Computed effective hole mass and mean nearest-neighbour distance for crystals of space group Cm

The table lists the effective hole mass and mean nearest-neighbour distance of 6 crystals of space group Cm, calculated with optB88-vdW in CP2K. The mean atomic mass is independent of the calculations, being determined by the formula.

| crystal | hole mass (mₑ) | mean atomic mass (u) | mean nearest-neighbour distance (Å) |
|---|---|---|---|
| HfSn2Se3S3 | 0.629 | 83.22 | 2.625 |
| ZnCd3SeS3 | 0.281 | 72.22 | 2.491 |
| Si7Ge4Sn3 | 0.086 | 60.23 | 2.456 |
| Si3Ge7 | 0.061 | 59.27 | 2.437 |
| Al6Sb3As2P | 0.210 | 59.00 | 2.501 |
| Al5Ga2As6P | 0.220 | 53.92 | 2.455 |

HfSn2Se3S3 has the largest mean nearest-neighbour distance in the table, at 2.625 Å, and Si3Ge7 the smallest, at 2.437 Å. Crystals with a larger effective hole mass tend to have a larger mean nearest-neighbour distance as well. ZnCd3SeS3 is an exception: its effective hole mass is larger than that of Al6Sb3As2P (0.281 mₑ against 0.210 mₑ), yet its mean nearest-neighbour distance is smaller (2.491 Å against 2.501 Å).